**Crystals that contain palladium: density of states near the Fermi level and Fermi velocity**

The following 10 crystals that contain palladium are listed with their density of states near the Fermi level and Fermi velocity, as calculated in VASP 6.6.1 with optB88-vdW. The crystal structures were relaxed beforehand with PBEsol. Mean atomic mass is fixed by the formula and is not a calculated quantity.

| crystal | structure | DOS within 0.2 eV of the Fermi level (states/eV per atom) | mean atomic mass (u) | mean Fermi velocity (×10⁵ m/s) |
|---|---|---|---|---|
| NiPd | CsCl type | 1.625 | 83 | 3.09 |
| CuPd2Bi | P-6m2 | 0.421 | 121 | 6.73 |
| CoNi2Pd | P2/m | 1.377 | 71 | 2.48 |
| In3Pd | I4/mmm | 0.395 | 113 | 10.07 |
| CoPd | WC type | 1.037 | 83 | 3.28 |
| InCuPd2 | P-6m2 | 0.191 | 98 | 5.40 |
| NiPd | R-3m | 1.557 | 83 | 2.90 |
| CuPd2Sn | P-6m2 | 0.393 | 99 | 6.46 |
| CuPd2Sb | P-6m2 | 0.456 | 100 | 6.69 |
| PdPtW | Imm2 | 0.567 | 162 | 5.08 |

Density of states near the Fermi level: maximum 1.625 states/eV per atom (NiPd (CsCl type)), minimum 0.191 states/eV per atom (InCuPd2). In most cases, the higher the Fermi velocity, the lower the density of states near the Fermi level. CuPd2Bi and InCuPd2 depart from this. The Fermi velocity of CuPd2Bi is higher (6.73 ×10⁵ m/s against 5.40 ×10⁵ m/s), but its density of states near the Fermi level is higher (0.421 states/eV per atom against 0.191 states/eV per atom). Of the crystals listed, 3 contain nickel. Their mean density of states near the Fermi level is 1.520 states/eV per atom, against 0.494 states/eV per atom for the others.